The table summarizes the formation energy and lattice parameter a computed for 17 crystals of space group P2_13, using the SevenNet-0 method as implemented in SevenNet.

\begin{tabular}{lrr}
\hline
crystal & formation energy (eV/atom) & a (Å) \\
\hline
RuSi & -0.68 & 4.6976 \\
CoSi & -0.63 & 4.4338 \\
PdGe & -0.42 & 5.0701 \\
MoSi & -0.56 & 4.8915 \\
NiSi & -0.45 & 4.5118 \\
CrSi & -0.40 & 4.5952 \\
CoGe & -0.24 & 4.6515 \\
MnSi & -0.49 & 4.5257 \\
AlNi & -0.64 & 4.6157 \\
CrGe & -0.08 & 4.7752 \\
PdSi & -0.49 & 4.8699 \\
NiGe & -0.20 & 4.7045 \\
RuGe & -0.35 & 4.8981 \\
HfSO & -2.55 & 5.6975 \\
FeSi & -0.57 & 4.4479 \\
IrSi & -0.63 & 4.7850 \\
PdSeS & -0.24 & 6.0819 \\
\hline
\end{tabular}

With -0.08 eV/atom, the formation energy of CrGe is the highest in the set. The lowest formation energy, -2.55 eV/atom, is calculated for HfSO. Within this table, the formation energy shows no systematic dependence on the lattice parameter a.